Here we give the mean nearest-neighbour distance and Poisson's ratio of 10 crystals of three elements. The values come from PBEsol calculations in VASP.

| crystal | structure | mean nearest-neighbour distance (Å) | Poisson's ratio |
|---|---|---|---|
| Na2HCl | R-3m | 2.588 | 0.2511 |
| KSnBi | P6_3mc | 3.186 | 0.2584 |
| IrSbSe | P2_13 | 2.558 | 0.2564 |
| Ca3SnTe4 | Pm-3m | 3.157 | 0.2571 |
| SbNO | I2_12_12_1 | 1.954 | 0.3003 |
| PdRuSi2 | P4/mmm | 2.552 | 0.3778 |
| Y4Sb3P | Pm-3m | 3.003 | 0.2504 |
| SrMg3O4 | Pm-3m | 2.283 | 0.2179 |
| Cd5TeSe4 | I-4m2 | 2.660 | 0.3645 |
| LuBS3 | R-3c | 1.984 | 0.3292 |

PdRuSi2 has the highest Poisson's ratio in the table, 0.3778. SrMg3O4 has the lowest, 0.2179. For these crystals, the Poisson's ratio and the mean nearest-neighbour distance do not seem to be related.